This table summarizes calculated values of formation energy and mean nearest-neighbour distance for 16 crystals that contain lanthanum. Each value comes from SevenNet-0, as implemented in SevenNet.

```
crystal,structure,formation energy (eV/atom),mean nearest-neighbour distance (Å)
LaYTi2O6,Fm-3m,-3.107,2.1253
LaAlO3,R-3,-3.105,2.0221
LaAs,zinc blende,-1.104,2.9373
LaTa2AlO8,C2,-2.986,1.9278
La2AlBiO6,R-3,-2.727,2.0909
LaYSc2O6,P-6m2,-3.536,2.1317
NaLaHfNbO6,F-43m,-2.900,2.1983
LaN,rock salt,-1.382,2.6532
LaY4N5,R-3m,-1.639,2.4763
NaLaSn2O6,Amm2,-2.102,2.1564
LaNi2Si,R-3m,-0.672,2.5032
LaLuAl2O6,I-42m,-3.314,2.0029
La2SiGe,Amm2,-0.809,2.8934
La2Ni5Cu5,Amm2,-0.253,2.5496
LaTaO4,P-4m2,-2.961,2.1971
Ba2LaTaO6,P4/mmm,-2.935,2.2887
```

The largest mean nearest-neighbour distance in the table belongs to LaAs (2.9373 Å), and the smallest to LaTa2AlO8 (1.9278 Å). A higher formation energy generally goes along with a larger mean nearest-neighbour distance in this set. Not every pair follows this pattern. Although LaTa2AlO8 has a higher formation energy than LaYSc2O6, -2.986 eV/atom versus -3.536 eV/atom, its mean nearest-neighbour distance of 1.9278 Å is smaller than that of LaYSc2O6, which is 2.1317 Å.

The calculations leave open whether all of these crystals can be made. Several exist, so far, only on paper.